The table below gives the work function, mean nearest-neighbour distance and surface energy for 8 films that contain molybdenum. All values were obtained from PBE calculations carried out in Quantum ESPRESSO.

| crystal | crystal structure | film | work function (eV) | mean nearest-neighbour distance (Å) | surface energy (J/m²) |
|---|---|---|---|---|---|
| TaMoCN(11-20) | P3m1 | 7.3 Å | 3.854 | 2.09 | 2.613 |
| W2Mo(100) | C2/m | 19.1 Å | 4.019 | 2.71 | 3.640 |
| TaMo2(110) | Fmmm | 3.9 Å | 4.177 | 2.50 | 2.941 |
| MoGe(10-10) | P6/mmm | 6.2 Å | 4.305 | 2.58 | 1.766 |
| TiMo2(010) | Fmmm | 4.6 Å | 4.495 | 2.56 | 2.445 |
| W2MoN3(10-10) | P-62m | 12.9 Å | 4.560 | 2.15 | 1.936 |
| TiMo(010) | Cmmm | 11.7 Å | 4.582 | 2.68 | 2.164 |
| MoP2(100) | C2/m | 7.4 Å | 4.670 | 2.42 | 1.474 |

For the majority of entries, a crystal whose surface energy is higher than that of another has a smaller work function. This trend is not without exceptions. TiMo(010) has a higher surface energy than MoGe(10-10) (2.164 J/m² against 1.766 J/m²), yet its work function is larger (4.582 eV against 4.305 eV). Among the crystals considered, MoP2(100) has the largest work function (4.670 eV), whereas TaMoCN(11-20) has the smallest work function (3.854 eV).